**Calculated density and mean nearest-neighbour distance of crystals that contain tellurium**

The 8 crystals that contain tellurium in the table below are compared by their density and mean nearest-neighbour distance, which were computed with GPAW at the PBE level. The column for mean atomic mass follows from the formula alone and is therefore not a calculated result.

```
crystal             density (g/cm³)  mean nearest-neighbour distance (Å)  mean atomic mass (u)
Ca4Te3Se (Pm-3m)              4.127                               3.1510                    78
Zn4Te3S (P-43m)               5.226                               2.5146                    85
ScGeSbTe4 (I-4m2)             5.742                               2.9537                   107
BaSrTi2Te6 (P-6m2)            5.691                               2.9825                   109
CdHgTeS (Pmm2)                6.325                               2.6950                   118
CdSnTe2 (R-3m)                6.631                               3.0985                   122
Ge2Bi2Te5 (Cm)                6.608                               2.8769                   133
ZnCdHg2Te4 (I-42m)            6.551                               2.7537                   136
```

The density ranges from 4.127 g/cm³ for Ca4Te3Se, which has the lowest density, up to 6.631 g/cm³ for CdSnTe2, which has the highest density. In most cases, the crystals with a higher density are also the ones whose mean atomic mass is higher, so the two properties tend to rise together. An example that breaks the trend is CdSnTe2, whose density of 6.631 g/cm³ is higher than the 6.551 g/cm³ of ZnCdHg2Te4, but whose mean atomic mass of 122 u is lower than the 136 u of ZnCdHg2Te4. In general, density equals the mean atomic mass over the volume per atom. Using u for the mass and Å³ for the volume, the quotient has to be multiplied by 1.6605 to give g/cm³. If the table is split into the 3 crystals that contain cadmium and the others, the mean density is 6.502 g/cm³ for the first group and 5.479 g/cm³ for the second.